The band gaps shown for these 7 crystals that contain indium are calculated values, obtained with LDA in CP2K 2026.2. All geometries had first been relaxed with PBEsol, a different method from the one used here. One column stands apart: the mean atomic mass follows from the composition, not from the calculations.

| crystal | structure | band gap (eV) | mean atomic mass (u) |
|---|---|---|---|
| YSc2InN4 | Pmm2 | 0.61 | 43.71 |
| InCuAgSn | Pm | 0.00 | 101.24 |
| In3AsP2 | P3m1 | 0.00 | 80.22 |
| In2CdS4 | spinel | 0.94 | 67.18 |
| Al2GaInN4 | P4/mmm | 0.85 | 36.82 |
| InAlN2 | I-42d | 1.46 | 42.45 |
| Ga2InN3 | P-3m1 | 0.18 | 49.38 |

A higher mean atomic mass generally goes with a smaller band gap here, although individual crystals may not follow it. One pair that goes against it is In2CdS4 and YSc2InN4. Although In2CdS4 has the higher mean atomic mass, 67.18 u compared with 43.71 u, its band gap of 0.94 eV is larger than the 0.61 eV of YSc2InN4.